Below are 17 crystals of space group Imm2 that contain selenium with their band gap and mean nearest-neighbour distance, each calculated in SIESTA using LDA.

```
crystal     band gap (eV)  mean nearest-neighbour distance (Å)
Hg2PbTe2Se           0.55                               2.7909
Cd2PbTe2Se           0.97                               2.7608
Hg5Te4Se             0.00                               2.7256
ZnHg2Te2Se           0.00                               2.6550
Zr2SeS               0.00                               2.6437
Zn2PbTe2Se           0.81                               2.6349
MgCdHg3Se5           0.00                               2.6042
ZrNb2WSe8            0.00                               2.5838
Nb2WSnSe8            0.00                               2.5829
Cd5TeSe2S2           0.33                               2.5681
In2Se3               0.00                               2.5681
Mg3TeSeS             1.97                               2.5525
Ti2SeS               0.00                               2.4858
W3MoSe2S6            0.74                               2.4119
V2SeS                0.00                               2.3995
Zn5TeSe2S2           0.94                               2.3804
Cu2GeSe3             0.00                               2.3767
```

Of all entries, Hg2PbTe2Se has the largest mean nearest-neighbour distance, 2.7909 Å, and Cu2GeSe3 the smallest, 2.3767 Å. Sorted by mean nearest-neighbour distance, the crystals show no clear pattern in band gap.